Data set of crystals with the spinel structure: transverse speed of sound and lattice parameter a

The transverse speed of sound and lattice parameter a listed here for 8 crystals with the spinel structure are calculated values. We obtained them with PET-OMAD-S in UPET.

```
crystal	transverse speed of sound (km/s)	a (Å)
Li2MoO4	3.36	8.3927
ZnAl2Se4	2.73	10.5517
Al2CdSe4	2.30	10.8143
HgAl2Se4	2.25	10.8390
Rb2MoO4	2.14	10.2660
Y2ZnSe4	2.08	11.3508
Lu2ZnS4	2.07	10.6824
Y2MgSe4	2.04	11.5368
```

Across the table, a higher transverse speed of sound tends to go with a smaller lattice parameter a. Al2CdSe4 and Rb2MoO4 go against this tendency. Al2CdSe4 has the higher transverse speed of sound of the two (2.30 km/s against 2.14 km/s), yet its lattice parameter a (10.8143 Å) is larger than that of Rb2MoO4 (10.2660 Å). HgAl2Se4 and Lu2ZnS4 also go against the tendency. The transverse speed of sound of HgAl2Se4 is 2.25 km/s and that of Lu2ZnS4 is 2.07 km/s, while their lattice parameters a are 10.8390 Å and 10.6824 Å, so the lattice parameter a of HgAl2Se4 is larger.